This table holds maximum zone-centre phonon frequency without LO shift, formation energy and Young's modulus for 7 crystals of space group P3m1. The values come from PET-OMat-S calculations in UPET 0.3.1. Mean atomic mass comes from the formula, not from the calculations.

\begin{tabular}{lrrrr}
\hline
crystal & max. phonon at Γ, no LO shift (cm⁻¹) & formation energy (eV/atom) & mean atomic mass (u) & Young's modulus (GPa) \\
\hline
ZrSi7C8 & 889 & -0.1431 & 23.99 & 324.2 \\
Al6AsP5 & 464 & -0.5965 & 32.64 & 113.7 \\
Nb3Co2NiSi3 & 352 & -0.3136 & 59.95 & 160.8 \\
AlCuPt & 333 & -0.3626 & 95.20 & 130.7 \\
In3NiAg & 189 & -0.0565 & 102.20 & 68.9 \\
ZnCd3Te4 & 169 & -0.4503 & 114.13 & 38.3 \\
CdAg2Au & 153 & -0.0495 & 131.28 & 59.5 \\
\hline
\end{tabular}

ZrSi7C8 has the highest Young's modulus in the table (324.2 GPa), and ZnCd3Te4 has the lowest (38.3 GPa). Crystals with a higher maximum zone-centre phonon frequency without LO shift mostly have a higher Young's modulus. Al6AsP5 runs against this: its maximum zone-centre phonon frequency without LO shift is higher than that of Nb3Co2NiSi3 (464 cm⁻¹ against 352 cm⁻¹), but its Young's modulus is lower (113.7 GPa against 160.8 GPa).